For 10 point defects in crystals that contain bismuth, we calculated the change in volume per atom, density of states near the Fermi level, distance to the site's neighbours and substitution energy with r2SCAN, using the unnamed code. The results are collected in the table below.

<table>
<tr><th>crystal</th><th>crystal structure</th><th>defect</th><th>change in volume (%)</th><th>DOS within 0.4 eV of the Fermi level (states/eV per atom)</th><th>mean distance to neighbours (Å)</th><th>substitution energy (eV)</th></tr>
<tr><td>La4BiSb</td><td>I4mm</td><td>Si-doped, cell of 30 atoms</td><td>−0.8</td><td>1.09</td><td>3.29</td><td>1.56</td></tr>
<tr><td>Ca3TiBi2C</td><td>P-6m2</td><td>Ge-doped, cell of 28 atoms</td><td>−1.4</td><td>0.57</td><td>3.44</td><td>0.48</td></tr>
<tr><td>Th2Sn3Bi3</td><td>R-3m</td><td>Pb-doped, cell of 32 atoms</td><td>0.4</td><td>0.56</td><td>3.46</td><td>0.04</td></tr>
<tr><td>Pt2Bi3Sb</td><td>R-3</td><td>Pb-doped, cell of 24 atoms</td><td>0.7</td><td>0.35</td><td>2.88</td><td>0.49</td></tr>
<tr><td>NaBi</td><td>P4/mmm</td><td>Ti-doped, cell of 32 atoms</td><td>0.6</td><td>0.34</td><td>3.31</td><td>0.73</td></tr>
<tr><td>Sr4Sn2BiSbP4</td><td>I4mm</td><td>Ca-doped, cell of 24 atoms</td><td>−1.2</td><td>0.26</td><td>3.10</td><td>0.18</td></tr>
<tr><td>La2BiO2</td><td>I4/mmm</td><td>F-doped, cell of 25 atoms</td><td>−1.0</td><td>0.17</td><td>2.50</td><td>−0.55</td></tr>
<tr><td>GaBi</td><td>zinc blende</td><td>Sn-doped, cell of 32 atoms</td><td>−0.8</td><td>0.17</td><td>2.64</td><td>0.12</td></tr>
<tr><td>La6Bi3SbAs2</td><td>C2/m</td><td>Te-doped, cell of 36 atoms</td><td>−0.4</td><td>0.16</td><td>3.34</td><td>−1.67</td></tr>
<tr><td>CaCdBiF</td><td>P4/nmm</td><td>Se-doped, cell of 32 atoms</td><td>1.0</td><td>0.11</td><td>3.00</td><td>−1.25</td></tr>
</table>

In most cases, the crystal with the higher density of states near the Fermi level also has the higher substitution energy. Compare Ge-doped Ca3TiBi2C and Ti-doped NaBi: Ge-doped Ca3TiBi2C has a higher density of states near the Fermi level, 0.57 states/eV per atom against 0.34 states/eV per atom, and still its substitution energy of 0.48 eV is lower than the 0.73 eV of Ti-doped NaBi. Likewise, Pb-doped Th2Sn3Bi3 has a higher density of states near the Fermi level than Ca-doped Sr4Sn2BiSbP4, at 0.56 states/eV per atom compared with 0.26 states/eV per atom, and still its substitution energy is lower, with 0.04 eV for Pb-doped Th2Sn3Bi3 against 0.18 eV for Ca-doped Sr4Sn2BiSbP4. Si-doped La4BiSb has the highest density of states near the Fermi level in the table, 1.09 states/eV per atom, and Se-doped CaCdBiF the lowest, 0.11 states/eV per atom.

Keep in mind that these are neutral defects, and that their energies assume atoms are exchanged with the pure elements.